# Films that contain beryllium: work function and density of states near the Fermi level

Here are 11 films that contain beryllium with their work function and density of states near the Fermi level. The values come from PBE calculations run in GPAW 26.7.0. These runs start from structures that PBEsol had already relaxed.

| crystal | crystal structure | film | work function (eV) | DOS within 0.2 eV of the Fermi level (states/eV per atom) |
|---|---|---|---|---|
| Ti3Be2Ga(10-10) | P-3m1 | 11.0 Å | 3.5 | 1.1 |
| BeAu(001) | P2_13 | 4.7 Å | 3.9 | 0.3 |
| Hf3Be2Sn5(11-20) | – | 8 Å, Be at the surface | 4.1 | 0.7 |
| BeAuSb(100) | P6_3mc | 6.5 Å | 4.3 | 0.2 |
| BeCdOs4Si2(110) | – | 8 Å, Cd at the surface | 4.4 | 0.7 |
| BeAlB(110) | – | 9 Å, Al at the surface | 4.5 | 0.1 |
| Be2GaCo4Ge(11-20) | R-3m | 5.8 Å | 4.6 | 0.9 |
| MnBe2Co(110) | Heusler | 5.6 Å | 4.8 | 0.7 |
| BeOs4Si2Ge(110) | – | 8 Å, Ge at the surface | 4.8 | 0.6 |
| VBeOs4Si2(110) | – | 8 Å, V at the surface | 4.8 | 0.7 |
| BeOs2Si(110) | – | 8 Å, Be at the surface | 5.0 | 0.7 |

The highest density of states near the Fermi level belongs to Ti3Be2Ga(10-10) (1.1 states/eV per atom), the lowest to BeAlB(110) (0.1 states/eV per atom). Sorting by work function tells little about density of states near the Fermi level. The two look unrelated in this set.